Below, the formation energy and mean nearest-neighbour distance are listed for 10 crystals of space group R3m that contain arsenic. These values were obtained from calculations with PBE in VASP. The mean atomic mass is not a result of the calculations but follows directly from the formula.

```
crystal        formation energy (eV/atom)  mean atomic mass (u)  mean nearest-neighbour distance (Å)
Ga7As3N4                            −0.07                    55                                 2.08
ZnSiAsP                             −0.09                    50                                 2.35
Al4In4SbAs3P4                       −0.33                    65                                 2.47
Al6GaSbAs6                          −0.41                    57                                 2.49
AlGa3InAs5                          −0.34                    73                                 2.50
Ga3InAs4                            −0.30                    78                                 2.51
GaIn3As3P                           −0.23                    84                                 2.58
Al3Ga2Sb4As                         −0.20                    78                                 2.63
AlIn6As7                            −0.26                    89                                 2.63
GaIn3Sb2As2                         −0.17                   101                                 2.69
```

Of all crystals listed, GaIn3Sb2As2 has the largest mean nearest-neighbour distance, at 2.69 Å, and Ga7As3N4 the smallest, at 2.08 Å. A tendency can be seen for the mean nearest-neighbour distance to be larger where the mean atomic mass is higher. This does not hold for GaIn3As3P and Al3Ga2Sb4As. The mean atomic mass of GaIn3As3P is higher (84 u against 78 u), but its mean nearest-neighbour distance is smaller, at 2.58 Å against 2.63 Å.